# Crystals of space group P3m1: mean nearest-neighbour distance and Fermi velocity

Values of mean nearest-neighbour distance and Fermi velocity for 9 crystals of space group P3m1 follow. They were calculated with PBEsol in Quantum ESPRESSO.

| crystal | mean nearest-neighbour distance (Å) | mean Fermi velocity (×10⁵ m/s) |
|---|---|---|
| AlWMoC | 2.308 | 3.46 |
| NiWMo | 2.632 | 3.49 |
| NiPtRu2 | 2.556 | 3.19 |
| VPbCO | 1.940 | 5.17 |
| Ge3C | 2.138 | 4.81 |
| CoCuPt | 2.523 | 3.76 |
| TiVCN | 2.091 | 2.15 |
| ZnHgSeO | 2.228 | 2.79 |
| Tl2CO | 2.263 | 4.72 |

Across the table, Fermi velocity and mean nearest-neighbour distance vary without a clear relation.